Point defects in crystals that contain silicon, calculated change in volume per atom, substitution energy and distance to the site's neighbours

The following table contains calculated change in volume per atom, substitution energy and distance to the site's neighbours for 13 point defects in crystals that contain silicon. The calculations used PET-OMat-S as implemented in UPET.

| crystal | crystal structure | defect | change in volume (%) | substitution energy (eV) | mean distance to neighbours (Å) |
|---|---|---|---|---|---|
| CaSi2 | R-3m | Ge-doped, −1.2% biaxial strain in the (0001) plane, cell of 48 atoms | 0.03 | -0.060 | 2.441 |
| Si7C | P-4m2 | P-doped, cell of 32 atoms | -0.31 | 0.505 | 2.166 |
| Si4GeC | P3m1 | As-doped, −2% biaxial strain in the (0001) plane, cell of 24 atoms | -0.08 | -0.096 | 2.353 |
| TiNbSi2 | Immm | Zr-doped, cell of 32 atoms | 0.96 | -0.178 | 2.880 |
| SiGe | P-6m2 | Al-doped, cell of 36 atoms | 0.73 | 0.345 | 2.458 |
| CoNi2RuSi8 | P4/mmm | Al-doped, cell of 24 atoms | 3.48 | 2.021 | 2.583 |
| SiGe7 | P3m1 | Al-doped, cell of 32 atoms | 0.07 | 0.277 | 2.470 |
| SnSiO4 | Cmmm | Bi-doped, cell of 24 atoms | 3.93 | 3.238 | 2.196 |
| Mg2SiGeN4 | P2_1 | Fe-doped, cell of 32 atoms | 1.77 | 4.712 | 1.919 |
| Si9Ge5 | R3m | Sn-doped, cell of 42 atoms | 1.14 | 0.539 | 2.574 |
| Si3Ge2SnC2 | P3m1 | In-doped, cell of 32 atoms | -0.30 | 0.004 | 2.263 |
| W4Si7Ge | Amm2 | As-doped, cell of 24 atoms | 0.99 | 1.115 | 2.688 |
| In2Si2O7 | C2/m | Pb-doped, cell of 33 atoms | 2.16 | 2.036 | 2.400 |

A higher substitution energy tends to accompany a larger change in volume per atom, though not in every case. P-doped Si7C and Zr-doped TiNbSi2 are one exception. P-doped Si7C has the higher substitution energy of the two, 0.505 eV compared with -0.178 eV, while its change in volume per atom, -0.31 %, is smaller than that of Zr-doped TiNbSi2, 0.96 %. The pure elements serve as the reference for exchanged atoms in the defect energies, all defects being neutral.